## Table of mean nearest-neighbour distance and density for crystals of space group Pnma

This table gives 10 crystals of space group Pnma with their mean nearest-neighbour distance and density, calculated in SevenNet with SevenNet-l3i5. Mean atomic mass is not a calculated result. It follows from the formula.

| crystal | mean atomic mass (u) | mean nearest-neighbour distance (Å) | density (g/cm³) |
|---|---|---|---|
| MnO2 | 29.0 | 1.9288 | 4.542 |
| TiFeO3 | 30.3 | 2.0041 | 4.861 |
| LaMnO3 | 48.4 | 2.0519 | 6.298 |
| ScBiO3 | 60.4 | 2.1643 | 7.511 |
| LaLuO3 | 72.4 | 2.2429 | 8.165 |
| Ru2P | 77.7 | 2.2994 | 9.564 |
| CuSbSe2 | 85.8 | 2.4769 | 5.798 |
| HfSi | 103.3 | 2.5873 | 9.993 |
| ZrP2 | 51.1 | 2.6053 | 5.018 |
| TlAgSe | 130.4 | 2.8868 | 8.467 |

Crystals with a higher mean atomic mass mostly have a larger mean nearest-neighbour distance, with some exceptions. Ru2P and ZrP2 go against this: Ru2P has the higher mean atomic mass (77.7 u against 51.1 u) but the smaller mean nearest-neighbour distance (2.2994 Å against 2.6053 Å). Mean nearest-neighbour distance is largest for TlAgSe (2.8868 Å) and smallest for MnO2 (1.9288 Å).